### Calculated formation energy, lattice parameter a and density of crystals with the rutile structure

For 11 crystals with the rutile structure, the formation energy, lattice parameter a and density listed here come from calculations with SevenNet-l3i5, carried out in SevenNet. The mean atomic mass listed in the table is not a result of the calculations. It follows directly from the chemical formula.

```
crystal,formation energy (eV/atom),mean atomic mass (u),a (Å),density (g/cm³)
MgF2,-3.574,20.77,4.68,3.1
SiO2,-2.603,20.03,4.23,4.1
PdF2,-1.127,48.14,5.03,5.6
GeO2,-1.606,34.88,4.48,6.0
SbO2,-1.201,51.25,4.97,6.1
SnO2,-1.642,50.24,4.83,6.6
RuO2,-0.989,44.36,4.54,6.8
PbO2,-0.826,79.73,5.03,9.0
HfO2,-3.534,70.16,4.86,9.2
IrO2,-0.780,74.74,4.55,11.3
Hf2N,-1.277,123.66,5.35,13.2
```

As a rule, crystals with a higher mean atomic mass here also have a larger lattice parameter a, though the pattern is not without exceptions. IrO2 and PdF2 go against the tendency: IrO2 has the higher mean atomic mass of the two (74.74 u against 48.14 u), while its lattice parameter a is smaller (4.55 Å against 5.03 Å). Taken as a group, the 8 crystals that contain oxygen reach an average lattice parameter a of 4.69 Å, whereas the rest average 5.02 Å.